# Crystals of three elements: calculated formation energy, volume per atom and maximum atomic spin moment

Covered here: 13 crystals of three elements, each with its formation energy, volume per atom and maximum atomic spin moment as calculated by PBE+U in VASP 6.6.1.

```
crystal              formation energy (eV/atom)  volume per atom (Å³)  max. spin moment of an atom (μB)
GdRhB2 (Pnma)                            -0.647                 12.95                              6.89
Li3Mn2F7 (C2/c)                          -3.041                 11.71                              4.67
Mn2Tc2O7 (I4_1/amd)                      -1.921                 11.70                              4.62
NbMn6O12 (R-3)                           -2.086                 10.81                              3.95
Na8Fe5O10 (Cm)                           -1.596                 14.29                              3.72
LiCrF4 (C2/c)                            -3.084                 12.93                              2.92
LiMnF5 (C2/c)                            -2.719                 13.76                              2.92
CsCr4O8 (I4/m)                           -2.102                 11.91                              2.59
Ba3Cr2O7 (Cmce)                          -2.649                 14.13                              2.12
Li4VF7 (F-43m)                           -3.225                 12.43                              1.90
LiNi3F7 (C2/c)                           -2.376                 11.58                              1.84
Na2V4O9 (C2/m)                           -2.400                 12.42                              1.09
V5Hg3O14 (P31m)                          -1.813                 15.58                              0.07
```

- Values of maximum atomic spin moment range from 0.07 μB for V5Hg3O14 up to 6.89 μB for GdRhB2.
- Here, maximum atomic spin moment and volume per atom show no consistent connection.
- Mean maximum atomic spin moment: 1.02 μB for the 3 crystals that contain vanadium, 3.62 μB for the others.